Crystals of space group P3m1: calculated density, mean nearest-neighbour distance and band gap

The table lists the density, mean nearest-neighbour distance and band gap of 9 crystals of space group P3m1, calculated with HISS+SOC in the unnamed code. The mean atomic mass requires no calculation beyond the formula itself.

```
crystal      mean atomic mass (u)  density (g/cm³)  mean nearest-neighbour distance (Å)  band gap (eV)
TaWN2                          98            13.38                                1.949           0.00
NbVN2                          43             6.23                                1.867           0.00
Al2InSb2P                      74             4.45                                2.585           0.42
Al3Ga2InSb6                    89             4.98                                2.667           0.65
AlIn3Sb4                      107             5.41                                2.754           0.86
AlIn3As4                       84             5.26                                2.555           1.14
Al3Ga2InAs6                    65             4.64                                2.464           1.45
Al3Ga2InP6                     43             3.43                                2.375           2.19
Al3Ga2InN6                     35             5.13                                1.909           3.49
```

As a tendency, the mean atomic mass grows with the mean nearest-neighbour distance across these crystals. The tendency does not hold for Al2InSb2P and TaWN2. With 2.585 Å against 1.949 Å, Al2InSb2P leads in mean nearest-neighbour distance, while its mean atomic mass of 74 u is lower than the 98 u of TaWN2.